For 9 crystals that contain lithium, we compute the band gaps with PBE, using FLEUR, and collect the results in the table below. Unlike the other columns, the mean atomic mass is not a calculated result but follows from the formula.

```
crystal        structure  band gap (eV)  mean atomic mass (u)
LiMg2Ag          Heusler          0.000                    41
Li4Cu2GeSb         P-4m2          0.000                    44
LiIn2          CdI2 type          0.000                    79
LiIn2Pt          Heusler          0.000                   108
LiSbS3               R3c          0.516                    45
LiZnAs      half-Heusler          0.527                    49
Li2SnN2            P-3m1          1.850                    32
LiCl            wurtzite          5.927                    21
LiAlO2              R-3m          6.118                    16
```

Most crystals follow one pattern here: the larger the band gap, the lower the mean atomic mass. Compared with LiMg2Ag, LiZnAs goes against the trend. It has a larger band gap, 0.527 eV instead of 0.000 eV, and still its mean atomic mass of 49 u is higher than the 41 u of LiMg2Ag.